Crystals of space group P6_3/mmc that contain silicon: calculated lattice parameter c and mean nearest-neighbour distance

The table lists 6 crystals of space group P6_3/mmc that contain silicon with their lattice parameter c and mean nearest-neighbour distance, calculated with optB86b-vdW in VASP. Only the mean atomic mass is taken from the formula. The other values are calculated.

| crystal | c (Å) | mean atomic mass (u) | mean nearest-neighbour distance (Å) |
|---|---|---|---|
| SiC | 7.839 | 20 | 1.7868 |
| AgSiB | 8.292 | 49 | 2.2795 |
| Si | 6.354 | 28 | 2.3574 |
| LaZnSi | 8.697 | 77 | 2.7045 |
| SrZnSi | 8.913 | 60 | 2.7573 |
| BaZnSi | 9.692 | 77 | 2.8375 |

Crystals with a higher mean atomic mass mostly have a larger lattice parameter c as well. Si and SiC go against this tendency: Si has the higher mean atomic mass (28 u against 20 u), yet its lattice parameter c, 6.354 Å, is smaller than that of SiC, 7.839 Å.

The 3 crystals that contain zinc have a mean lattice parameter c of 9.101 Å, the others one of 7.495 Å. Of all entries, BaZnSi has the largest lattice parameter c (9.692 Å) and Si has the smallest (6.354 Å).